**Crystals of space group R-3m: volume per atom and minimum optical phonon frequency**

Using SevenNet-0 as implemented in SevenNet 0.13.0, the volume per atom and minimum optical phonon frequency were calculated for 11 crystals of space group R-3m. The results are shown below.

| crystal | volume per atom (Å³) | min. optical phonon at Γ (cm⁻¹) |
|---|---|---|
| HfNbC2 | 11.94 | 118.0 |
| YSc4N5 | 12.18 | 100.3 |
| MgHgS2 | 24.83 | 76.0 |
| VNi4Si10 | 13.74 | 43.2 |
| Ni4RuSi10 | 13.71 | 33.6 |
| InHg | 27.38 | 32.3 |
| Ba4TlCdSn2 | 39.01 | 11.8 |
| Pd3GePb2 | 19.69 | -34.8 |
| CoAgO2 | 10.86 | -39.4 |
| Sr3Ta2O8 | 16.34 | -102.0 |
| LiSbF4 | 13.23 | -173.4 |

Looking down the volume per atom column, the largest value belongs to Ba4TlCdSn2 (39.01 Å³) and the smallest to CoAgO2 (10.86 Å³). Knowing the volume per atom of a crystal here tells us little about its minimum optical phonon frequency.

In the table of phonon frequencies, a negative entry stands for an imaginary frequency. An imaginary frequency tells us that the structure is not stable in this form.